Crystals that contain silver: formation energy and density of states near the Fermi level

Calculations with PBE in Quantum ESPRESSO gave the formation energy and density of states near the Fermi level shown here. The table contains 9 crystals that contain silver. The mean atomic mass was taken from the formula, not from the calculations.

| crystal | structure | formation energy (eV/atom) | mean atomic mass (u) | DOS within 0.2 eV of the Fermi level (states/eV per atom) |
|---|---|---|---|---|
| Co3Ni2Ag | P-3m1 | 0.155 | 67.0 | 1.163 |
| NiCu2Ag | P-3m1 | 0.135 | 73.4 | 0.583 |
| AlNiCuAg | F-43m | -0.118 | 64.3 | 0.417 |
| Cu2AgPt | R-3m | -0.020 | 107.5 | 0.377 |
| Al4AgPd | P4/mmm | -0.150 | 53.7 | 0.328 |
| Li2Zn2AgAu | P-6m2 | -0.293 | 74.9 | 0.326 |
| Cu6AgPt | P-6m2 | -0.031 | 85.5 | 0.304 |
| AgInTe2 | P-42_1m | -0.132 | 119.5 | 0.279 |
| AgAu4 | Immm | -0.033 | 179.2 | 0.260 |

Co3Ni2Ag has the highest density of states near the Fermi level, with 1.163 states/eV per atom. AgAu4 has the lowest, with 0.260 states/eV per atom. The density of states near the Fermi level and the mean atomic mass tend to move in opposite directions. Where the density of states near the Fermi level is higher, the mean atomic mass is mostly lower. NiCu2Ag and Al4AgPd form an exception. The density of states near the Fermi level of NiCu2Ag is 0.583 states/eV per atom, against 0.328 states/eV per atom for Al4AgPd. The mean atomic mass of NiCu2Ag is 73.4 u, which is higher than the 53.7 u of Al4AgPd. A mean density of states near the Fermi level of 0.721 states/eV per atom holds for the 3 crystals that contain nickel. The remaining crystals give a mean of 0.312 states/eV per atom.